Using UPET 0.3.1, the elastic constant C44, Debye temperature, elastic constant C33 and bulk modulus were calculated at the PET-OMAD-S level for 8 crystals of space group I4/mmm, and the values are summarised in the following table.

| crystal | C44 (GPa) | elastic Debye temperature (K) | C33 (GPa) | bulk modulus (GPa) |
|---|---|---|---|---|
| Ca4Bi2O | 24 | 262.92 | 84.8 | 46.62 |
| TiW2 | 63 | 282.39 | 277.6 | 207.29 |
| Ca4Sb2O | 28 | 328.49 | 94.0 | 50.98 |
| BaCaPd4P4 | 36 | 328.75 | 204.1 | 107.18 |
| CaRu2Ge2 | 49 | 338.61 | 151.7 | 108.83 |
| Ca4As2O | 39 | 409.74 | 111.0 | 58.96 |
| LuNi2B2C | 57 | 447.57 | 322.9 | 192.24 |
| Sc4GaN5 | 162 | 831.56 | 377.7 | 194.29 |

Of the crystals considered, Sc4GaN5 has the highest elastic constant C33, at 377.7 GPa, whereas Ca4Bi2O, at 84.8 GPa, has the lowest. Crystals with a higher elastic constant C33 generally have a higher bulk modulus as well. BaCaPd4P4 and CaRu2Ge2 depart from this pattern: with 204.1 GPa against 151.7 GPa, BaCaPd4P4 has the higher elastic constant C33, yet its bulk modulus of 107.18 GPa is lower than the 108.83 GPa found for CaRu2Ge2.